Density of states near the Fermi level, band gap and minimum optical phonon frequency of crystals that contain hafnium

For 18 crystals that contain hafnium, PBEsol calculations in CP2K yield the density of states near the Fermi level, band gap and minimum optical phonon frequency shown in the table.

| crystal | structure | DOS within 0.2 eV of the Fermi level (states/eV per atom) | band gap (eV) | min. optical phonon at Γ (cm⁻¹) |
|---|---|---|---|---|
| HfTi2CN2 | P3m1 | 0.35 | 0.000 | 146.56 |
| HfTiN2 | P-6m2 | 0.27 | 0.000 | 192.42 |
| HfTa2NbMo4 | P4/mmm | 0.91 | 0.000 | 100.95 |
| HfNi2 | cubic Laves | 0.64 | 0.000 | 88.51 |
| ZrHfN2 | P4/mmm | 0.30 | 0.000 | 179.25 |
| HfAl | WC type | 1.05 | 0.000 | 146.46 |
| HfIn3N4 | Pm-3m | 0.26 | 0.000 | 21.66 |
| HfGaNi2 | Heusler | 0.70 | 0.000 | 126.49 |
| HfZn2Ge | P4/mmm | 0.37 | 0.000 | -102.88 |
| Hf2Si3Ge | C2 | 0.30 | 0.000 | 119.43 |
| ZrHf | WC type | 0.87 | 0.000 | 78.18 |
| Hf2Pd | antifluorite | 1.41 | 0.000 | 137.34 |
| HfAg3C | Pm-3m | 0.92 | 0.000 | 18.45 |
| HfTiSiGe | Pmmm | 0.51 | 0.000 | 48.09 |
| Hf2Cu | I4/mmm | 0.49 | 0.000 | 75.40 |
| HfTiC2 | P4/mmm | 0.14 | 0.000 | 228.09 |
| ZrHfSi2 | P4/mmm | 0.23 | 0.000 | 93.63 |
| HfAlTlP2 | P-4m2 | 0.72 | 0.000 | 43.18 |

These results do not tie the minimum optical phonon frequency to the density of states near the Fermi level in any consistent way. Averaged over the 3 crystals that contain germanium, the minimum optical phonon frequency is 21.55 cm⁻¹. The other crystals average 111.77 cm⁻¹. Read negative entries in this phonon table as imaginary frequencies. Where one appears, the structure does not hold as a stable form.